The table below lists the density of states near the Fermi level and Fermi velocity of 18 crystals that contain copper, which we calculate with LDA in Elk. The crystal structures used here are relaxed beforehand with PBEsol. The mean atomic mass needs no calculation, since the formula fixes it.

| crystal | DOS within 0.2 eV of the Fermi level (states/eV per atom) | mean Fermi velocity (×10⁵ m/s) | mean atomic mass (u) |
|---|---|---|---|
| Al2CuRu (P4/mmm) | 0.299 | 6.68 | 54.6 |
| CuRuBC (Amm2) | 0.448 | 3.52 | 46.9 |
| CuAgAuSn (F-43m) | 0.229 | 10.82 | 121.8 |
| CuO (P4_2/mmc) | 0.549 | 3.03 | 39.8 |
| NiCu3 (I4/mmm) | 0.445 | 5.67 | 62.3 |
| Al2CoCu (P4/mmm) | 0.525 | 4.64 | 44.1 |
| CuAgPtSn (F-43m) | 0.338 | 9.71 | 121.3 |
| Cu2Pt (CdI2 type) | 0.347 | 8.47 | 107.4 |
| Ta2CuW (P4/mmm) | 0.851 | 3.28 | 152.3 |
| CoCuBC (Amm2) | 0.533 | 2.70 | 36.3 |
| Cu3Ir (I4/mmm) | 0.803 | 2.36 | 95.7 |
| CuRu (WC type) | 1.224 | 3.73 | 82.3 |
| NiCuAgSn (F-43m) | 0.393 | 8.39 | 87.2 |
| CuSn (NiAs type) | 0.329 | 11.63 | 91.1 |
| Al2NiCu (P4/mmm) | 0.225 | 9.48 | 44.1 |
| ScCu2 (I4/mmm) | 0.394 | 4.97 | 57.3 |
| TiAl2Cu (P4/mmm) | 0.455 | 4.56 | 41.3 |
| CuIr2W (P4/mmm) | 0.787 | 5.31 | 158.0 |

In most cases, a higher Fermi velocity goes together with a lower density of states near the Fermi level. The tendency does not hold for CuIr2W and CuRuBC. With 5.31 ×10⁵ m/s against 3.52 ×10⁵ m/s, CuIr2W has the higher Fermi velocity, yet its density of states near the Fermi level (0.787 states/eV per atom) is higher than that of CuRuBC (0.448 states/eV per atom). On average, the density of states near the Fermi level comes to 0.322 states/eV per atom for the 4 crystals that contain tin and to 0.563 states/eV per atom for the rest.